# Calculated change in volume per atom and distance to the site's neighbours for point defects in crystals that contain selenium

The table lists 8 point defects in crystals that contain selenium together with their change in volume per atom and distance to the site's neighbours. All values were calculated with PET-OMAD-S+D3(BJ) in UPET.

```
crystal      crystal structure                                                                defect  change in volume (%)  mean distance to neighbours (Å)
GaInTeSe                   R3m                       25% I, −1.5% biaxial strain in the (0001) plane                  0.77                            2.803
Bi2Sb2Te5Se                R3m                                                              16.7% Pb                 -0.13                            3.125
Zn3Cd2Se4S                 R3m                                            In-doped, cell of 40 atoms                  0.35                            2.504
Bi2Sb2Se3S3                R3m                                            Cl-doped, cell of 30 atoms                  0.54                            3.055
Sb2Te2Se                  R-3m  Bi-doped, −0.8% biaxial strain in the (0001) plane, cell of 35 atoms                  0.45                            3.034
W2Mo2Te5Se3                 Cm                                                                10% Sb                 -0.49                            2.744
Mo2SeS3                 Pmn2_1                                            Cl-doped, cell of 24 atoms                  0.19                            2.458
ZnCd3Se4                 P-43m                                            Au-doped, cell of 32 atoms                  0.66                            2.531
```

Put the distance to the site's neighbours column next to the change in volume per atom column and no pattern appears. In this set there is no clear link between them. The 3 crystals that contain antimony have a mean distance to the site's neighbours of 3.071 Å. For the rest, the mean is 2.608 Å. Of all the crystals here, Bi2Sb2Te5Se with 16.7% Pb has the largest distance to the site's neighbours, with 3.125 Å. The smallest distance to the site's neighbours is found for Cl-doped Mo2SeS3, with 2.458 Å.